**Elastic constant C44, maximum zone-centre phonon frequency without LO shift, bulk modulus and formation energy of crystals of space group I4/mmm**

The elastic constant C44, maximum zone-centre phonon frequency without LO shift, bulk modulus and formation energy listed here for 18 crystals of space group I4/mmm are calculated values (PET-MAD-S 1.6, UPET).

```
crystal	C44 (GPa)	max. phonon at Γ, no LO shift (cm⁻¹)	bulk modulus (GPa)	formation energy (eV/atom)
K2MgI4	5	184.7	14.3	-1.596
PtBi2	2	98.0	43.0	-0.062
SnPb2TeSe2	2	109.3	43.7	-0.536
Mg5Te4S	33	346.4	44.8	-1.090
SnPb4Se5	13	147.1	47.8	-0.630
Mg2Cu5	72	278.1	86.7	-0.019
Al4CuMo	60	379.6	93.1	-0.142
TaAl3	107	357.2	131.1	-0.380
V3Pd2	66	329.2	166.9	-0.224
WGe2	138	264.8	171.5	0.125
Sc2GaN3	162	659.0	199.4	-1.506
Zr2HfCN2	122	555.3	210.3	-1.728
ZrHf2Ti2N5	101	592.2	228.3	-1.923
Hf4RuN5	9	634.6	229.3	-1.469
Zr3Nb2C5	140	617.0	233.2	-0.902
Ti2VC3	151	674.1	238.9	-0.893
TiNb2CN2	100	691.2	244.8	-1.238
Ta3NbC4	88	610.2	252.0	-0.728
```

Sorting by bulk modulus roughly sorts by maximum zone-centre phonon frequency without LO shift as well, with higher maximum zone-centre phonon frequencies without LO shift mostly among crystals of higher bulk modulus. Not every pair fits. Although the bulk modulus of WGe2 is higher than that of Mg5Te4S (171.5 GPa, 44.8 GPa), its maximum zone-centre phonon frequency without LO shift, 264.8 cm⁻¹, is lower than the 346.4 cm⁻¹ of Mg5Te4S. The same deviation occurs for Ta3NbC4 and Sc2GaN3. With 252.0 GPa against 199.4 GPa, Ta3NbC4 has the higher bulk modulus, yet its maximum zone-centre phonon frequency without LO shift of 610.2 cm⁻¹ is lower than the 659.0 cm⁻¹ of Sc2GaN3. The highest bulk modulus belongs to Ta3NbC4, at 252.0 GPa, and the lowest bulk modulus to K2MgI4, at 14.3 GPa.

Calculations of this kind do not show whether all of these crystals can be made. Some exist only on paper.